We calculated the minimum direct gap, electron affinity and ionisation energy of 12 films with (110) faces with SCAN. The calculations used VASP 6.6.1. The table gives the results. All geometries had been optimized with PBEsol before this work.

| crystal | crystal structure | film | minimum direct gap (eV) | electron affinity (eV) | ionisation energy (eV) |
|---|---|---|---|---|---|
| SiGeO4(110) | I4_1md | 8.6 Å | 3.6 | 5.3 | 8.9 |
| HfTiO4(110) | I4_1md | 7.1 Å | 3.0 | 5.1 | 8.0 |
| SnO2(110) | rutile | 13.5 Å | 1.2 | 6.7 | 7.9 |
| ZnS(110) | – | 10 Å, S at the surface | 3.0 | 3.3 | 6.3 |
| CsI(110) | rock salt | 5.4 Å | 4.5 | 1.1 | 5.6 |
| ZnTe(110) | zinc blende | 10.7 Å | 2.1 | 3.3 | 5.3 |
| BAs(110) | zinc blende | 21.9 Å | 1.8 | 4.8 | 5.3 |
| AlSb(110) | zinc blende | 13.1 Å | 1.4 | 4.3 | 5.0 |
| SnSe(110) | rock salt | 4.2 Å | 1.6 | 3.6 | 5.0 |
| AlN(110) | rock salt | 8.6 Å | 1.4 | 3.4 | 4.7 |
| Mg2Si(110) | antifluorite | 11.2 Å | 0.7 | 3.6 | 4.1 |
| Y2ScInN4(110) | P4mm | 4.7 Å | 1.1 | 2.3 | 3.5 |

A trend links the two properties. When the ionisation energy is higher, the minimum direct gap is usually larger as well. Compare SnO2(110) with ZnTe(110). The ionisation energy of SnO2(110) is higher, at 7.9 eV against 5.3 eV. But its minimum direct gap is smaller, at 1.2 eV against 2.1 eV.